Estimated Vickers hardness and c-axis lattice thermal conductivity at 300 K for a set of crystals of three elements

Listed are 7 crystals of three elements together with their estimated Vickers hardness and c-axis lattice thermal conductivity at 300 K. The numbers come from calculations with PET-MAD-S 1.6, run in UPET.

```
crystal,structure,estimated Vickers hardness (GPa),c-axis lattice thermal conductivity at 300 K (W/(m K))
AlB2N3,I-4m2,34.75,138.30
AlGa2N3,I-4m2,17.77,90.65
AlIn2N3,I-4m2,11.62,53.81
Ge3Sn3N8,R-3m,18.00,35.90
Al7Sb6As,R3m,4.24,26.56
In5As3P2,R3m,3.93,22.61
AlInAs2,P-4m2,4.73,21.10
```

There is a general tendency for a higher estimated Vickers hardness to go with a higher c-axis lattice thermal conductivity at 300 K. Do not expect it to hold for every pair. Ge3Sn3N8 runs against this trend. Its estimated Vickers hardness is higher than that of AlGa2N3 (18.00 GPa against 17.77 GPa), yet its c-axis lattice thermal conductivity at 300 K is lower (35.90 W/(m K) against 90.65 W/(m K)). With an estimated Vickers hardness of 17.77 GPa, AlGa2N3 is close to Ge3Sn3N8 at 18.00 GPa. Their c-axis lattice thermal conductivities at 300 K are not close, though, at 90.65 W/(m K) and 35.90 W/(m K).